**Crystals of two elements: density of states near the Fermi level and Fermi velocity**

The table below covers 10 crystals of two elements. The density of states near the Fermi level and Fermi velocity in it were calculated with HSEsol, using the unnamed plane-wave code. Before these calculations, the crystal structures had already been relaxed with r2SCAN.

| crystal | structure | DOS within 0.2 eV of the Fermi level (states/eV per atom) | mean Fermi velocity (×10⁵ m/s) |
|---|---|---|---|
| MgB2 | P6/mmm | 0.197 | 9.36 |
| CrAl | P4/nmm | 0.289 | 5.07 |
| TaPd2 | I4/mmm | 0.320 | 5.95 |
| Pd2W | I4/mmm | 0.363 | 2.63 |
| NbPd2 | I4/mmm | 0.400 | 5.22 |
| Pd2Mo | I4/mmm | 0.521 | 2.95 |
| IrRu | P4/nmm | 0.712 | 7.81 |
| PdRu | P4/nmm | 0.784 | 6.07 |
| RhRu | P4/nmm | 0.817 | 7.05 |
| NiRu | P4/nmm | 0.975 | 4.90 |

Knowing the density of states near the Fermi level of a crystal in this table doesn't really tell you much about its Fermi velocity. Take the 4 crystals that contain ruthenium. Their mean density of states near the Fermi level is 0.822 states/eV per atom. For the remaining crystals it's 0.348 states/eV per atom.